Using CP2K at the LDA level, I obtained the density of states near the Fermi level and maximum atomic spin moment of 10 crystals that contain manganese, as listed below. The structures used here had already been relaxed with PBE. I obtained the mean atomic mass from the formula of each crystal, not from the calculations.

| crystal | DOS within 0.2 eV of the Fermi level (states/eV per atom) | max. spin moment of an atom (μB) | mean atomic mass (u) |
|---|---|---|---|
| MnAlNiSi (F-43m) | 0.592 | 0.2 | 42 |
| MnSi (P2_13) | 0.683 | 1.1 | 42 |
| Mn3GeC (Pm-3m) | 0.734 | 1.2 | 50 |
| Zr6MnTe2 (P-62m) | 0.835 | 1.6 | 95 |
| Mn2FeGe (Ama2) | 0.884 | 2.0 | 60 |
| MnGaGe (P4/nmm) | 0.473 | 2.5 | 66 |
| Mn2Al4GaNi (Pmmm) | 0.462 | 2.8 | 43 |
| MgMn2Al4Ni (Pmmm) | 0.496 | 2.9 | 38 |
| Mn2SbAsO6 (R3m) | 0.150 | 3.9 | 40 |
| Na2MnSnTe4 (Cm) | 0.447 | 4.1 | 91 |

Among these crystals, the maximum atomic spin moment of Na2MnSnTe4 is largest, at 4.1 μB, while that of MnAlNiSi is smallest, at 0.2 μB. Crystals with a larger maximum atomic spin moment mostly have a lower density of states near the Fermi level. I note an exception in Mn2FeGe and MnAlNiSi: Mn2FeGe has the larger maximum atomic spin moment (2.0 μB, against 0.2 μB for MnAlNiSi), while its density of states near the Fermi level of 0.884 states/eV per atom is higher than the 0.592 states/eV per atom of MnAlNiSi.